# Results for crystals of space group Pmmm: Fermi velocity, density of states near the Fermi level and volume per atom

We calculated the Fermi velocity, density of states near the Fermi level and volume per atom of 15 crystals of space group Pmmm with r2SCAN as implemented in the unnamed code, and the values are collected in the table. The values of mean atomic mass were taken from the formulas and were not part of the computed results.

```
crystal   mean Fermi velocity (×10⁵ m/s)  mean atomic mass (u)  DOS within 0.2 eV of the Fermi level (states/eV per atom)  volume per atom (Å³)
Ti2CdSi                              2.6                  59.1                                                      0.792                  16.4
HfWSiGe                              5.7                 115.8                                                      0.523                  16.3
TiTaAl2                              4.6                  70.7                                                      0.557                  16.3
ZrTiSi2                              5.0                  48.8                                                      0.459                  16.2
TiTaGe2                              4.1                  93.5                                                      0.695                  16.2
HfPdWSi                              3.5                 124.2                                                      0.514                  15.8
ZrVSi2                               4.2                  49.6                                                      0.679                  15.4
TiTaSi2                              5.5                  71.2                                                      0.490                  15.0
CoCuAgSn                             3.8                  87.3                                                      0.632                  14.8
MnInNiRh                             5.3                  82.8                                                      0.310                  14.6
InNiCuPd                             5.1                  85.9                                                      0.300                  14.1
NiIrW2                               4.1                 154.6                                                      0.650                  14.1
MnGaNiRh                             4.9                  71.6                                                      0.333                  13.0
MnAlNiRh                             5.1                  60.9                                                      0.324                  12.9
Cu3Pt                                7.1                  96.4                                                      0.332                  12.5
```

The density of states near the Fermi level ranged from 0.300 states/eV per atom for InNiCuPd to 0.792 states/eV per atom for Ti2CdSi. In most cases, a higher density of states near the Fermi level was accompanied by a lower Fermi velocity. Compared with MnGaNiRh, HfWSiGe had a higher density of states near the Fermi level (0.523 states/eV per atom against 0.333 states/eV per atom) but a higher Fermi velocity (5.7 ×10⁵ m/s against 4.9 ×10⁵ m/s), contrary to the trend. A similar density of states near the Fermi level did not imply a similar Fermi velocity: HfWSiGe (0.523 states/eV per atom) and HfPdWSi (0.514 states/eV per atom) had values of Fermi velocity of 5.7 ×10⁵ m/s and 3.5 ×10⁵ m/s, respectively. Averaged over the 3 crystals that contain rhodium, the density of states near the Fermi level was 0.322 states/eV per atom, whereas the average over the rest was 0.552 states/eV per atom. Replacing one element by the next one down its group did not shift the density of states near the Fermi level in a consistent direction: MnAlNiRh 0.324 states/eV per atom, MnGaNiRh 0.333 states/eV per atom, MnInNiRh 0.310 states/eV per atom.